**Crystals that contain beryllium: refractive index and shear modulus**

The refractive index and shear modulus shown here for 8 crystals that contain beryllium were not measured but calculated, with PBE as implemented in VASP.

| crystal | long-wavelength refractive index | shear modulus (GPa) |
|---|---|---|
| BeSe (zinc blende) | 2.5 | 53 |
| Zn2Be2TeSe3 (Pmm2) | 2.7 | 35 |
| LiBeP (P4/nmm) | 2.9 | 43 |
| BeTe (zinc blende) | 2.7 | 40 |
| NaBeAs (half-Heusler) | 3.2 | 24 |
| ZnBeS2 (I-42d) | 2.4 | 47 |
| MgBeO2 (Cm) | 1.8 | 61 |
| LiBeAs (P4/nmm) | 3.0 | 34 |

In most cases, a higher shear modulus was accompanied by a lower refractive index. A comparison of LiBeP and Zn2Be2TeSe3 gave a contrary result: LiBeP had a higher shear modulus (43 GPa, against 35 GPa for Zn2Be2TeSe3), but its refractive index was higher (2.9, against 2.7). Among these crystals, MgBeO2 had the lowest refractive index (1.8) and NaBeAs the highest (3.2).